## A computational survey of elastic constant C12, elastic constant C11 and c-axis phonon-limited resistivity at 300 K in crystals of space group P3m1 that contain nitrogen

I calculated the elastic constant C12, elastic constant C11 and c-axis phonon-limited resistivity at 300 K of 11 crystals of space group P3m1 that contain nitrogen with PBEsol in the unnamed plane-wave code and list the results in the table below.

| crystal | C12 (GPa) | C11 (GPa) | c-axis phonon-limited resistivity at 300 K (μΩ cm) |
|---|---|---|---|
| NbMo2CN2 | 185 | 629.9 | 34 |
| TiVMo2N4 | 187 | 611.0 | 125 |
| Nb2Mo2CN3 | 207 | 606.3 | 61 |
| ZrTaNb2N4 | 199 | 604.4 | 67 |
| TiNbMo2N4 | 207 | 576.0 | 101 |
| ZrHfNb2N4 | 169 | 544.3 | 39 |
| Nb2V2CN3 | 202 | 538.0 | 412 |
| Zr2NbCN2 | 143 | 500.7 | 23 |
| ZrHfTiN3 | 144 | 490.5 | 17 |
| ZrMoN | 106 | 415.8 | 17 |
| Ti3NbAl2N2 | 92 | 321.1 | 66 |

I observe a tendency for the elastic constant C12 to increase along with the elastic constant C11, with some exceptions. An exception: NbMo2CN2 has a higher elastic constant C11 than TiNbMo2N4 (629.9 GPa against 576.0 GPa), yet its elastic constant C12 of 185 GPa is lower than the 207 GPa of TiNbMo2N4. At the upper end of the elastic constant C11 values lies NbMo2CN2 with 629.9 GPa. At the lower end lies Ti3NbAl2N2 with 321.1 GPa. The calculations say nothing about whether each of these crystals can be produced, and some have so far only been described on paper.